Crystals of three elements and their elastic constant C12, Young's modulus, density of states near the Fermi level and Fermi velocity

For 13 crystals of three elements, the table gives elastic constant C12, Young's modulus, density of states near the Fermi level and Fermi velocity. The values come from PBE calculations run in VASP 6.6.1.

```json
[
  {"crystal": "HfTaC2 (P4/mmm)", "C12 (GPa)": 179.58, "Young's modulus (GPa)": 506.0, "DOS within 0.2 eV of the Fermi level (states/eV per atom)": 0.3, "mean Fermi velocity (×10⁵ m/s)": 7.87},
  {"crystal": "NbAlC2 (R-3m)", "C12 (GPa)": 126.67, "Young's modulus (GPa)": 326.6, "DOS within 0.2 eV of the Fermi level (states/eV per atom)": 0.2, "mean Fermi velocity (×10⁵ m/s)": 6.73},
  {"crystal": "Nb2SiN (P4/mmm)", "C12 (GPa)": 187.66, "Young's modulus (GPa)": 243.8, "DOS within 0.2 eV of the Fermi level (states/eV per atom)": 0.6, "mean Fermi velocity (×10⁵ m/s)": 5.45},
  {"crystal": "WMoSb2 (P-6m2)", "C12 (GPa)": 86.53, "Young's modulus (GPa)": 187.5, "DOS within 0.2 eV of the Fermi level (states/eV per atom)": 0.5, "mean Fermi velocity (×10⁵ m/s)": 4.99},
  {"crystal": "ScInNi2 (Heusler)", "C12 (GPa)": 96.59, "Young's modulus (GPa)": 137.0, "DOS within 0.2 eV of the Fermi level (states/eV per atom)": 0.6, "mean Fermi velocity (×10⁵ m/s)": 4.88},
  {"crystal": "MnRh2Sn (Heusler)", "C12 (GPa)": 168.09, "Young's modulus (GPa)": 103.1, "DOS within 0.2 eV of the Fermi level (states/eV per atom)": 0.5, "mean Fermi velocity (×10⁵ m/s)": 4.24},
  {"crystal": "SiGeSn2 (P3m1)", "C12 (GPa)": 33.96, "Young's modulus (GPa)": 56.0, "DOS within 0.2 eV of the Fermi level (states/eV per atom)": 0.2, "mean Fermi velocity (×10⁵ m/s)": 4.15},
  {"crystal": "Li2AlIn (Heusler)", "C12 (GPa)": 33.87, "Young's modulus (GPa)": 52.5, "DOS within 0.2 eV of the Fermi level (states/eV per atom)": 0.3, "mean Fermi velocity (×10⁵ m/s)": 11.38},
  {"crystal": "Li2AlAg (Heusler)", "C12 (GPa)": 41.52, "Young's modulus (GPa)": 50.9, "DOS within 0.2 eV of the Fermi level (states/eV per atom)": 0.3, "mean Fermi velocity (×10⁵ m/s)": 10.30},
  {"crystal": "Li2AgSn (Heusler)", "C12 (GPa)": 39.16, "Young's modulus (GPa)": 46.6, "DOS within 0.2 eV of the Fermi level (states/eV per atom)": 0.3, "mean Fermi velocity (×10⁵ m/s)": 10.42},
  {"crystal": "Li2CdPt (F-43m)", "C12 (GPa)": 65.72, "Young's modulus (GPa)": 31.7, "DOS within 0.2 eV of the Fermi level (states/eV per atom)": 0.3, "mean Fermi velocity (×10⁵ m/s)": 7.60},
  {"crystal": "Li2LaCd (Heusler)", "C12 (GPa)": 25.79, "Young's modulus (GPa)": 23.8, "DOS within 0.2 eV of the Fermi level (states/eV per atom)": 1.2, "mean Fermi velocity (×10⁵ m/s)": 2.59},
  {"crystal": "NaLiHg (P-6m2)", "C12 (GPa)": 14.55, "Young's modulus (GPa)": 20.8, "DOS within 0.2 eV of the Fermi level (states/eV per atom)": 0.5, "mean Fermi velocity (×10⁵ m/s)": 6.98}
]
```

The Young's modulus is highest for HfTaC2 and lowest for NaLiHg, at 506.0 GPa and 20.8 GPa respectively. Crystals with a higher elastic constant C12 mostly have a higher Young's modulus as well. The trend does not hold for Li2CdPt and SiGeSn2. Although the elastic constant C12 of Li2CdPt is higher (65.72 GPa versus 33.96 GPa), its Young's modulus is lower (31.7 GPa versus 56.0 GPa).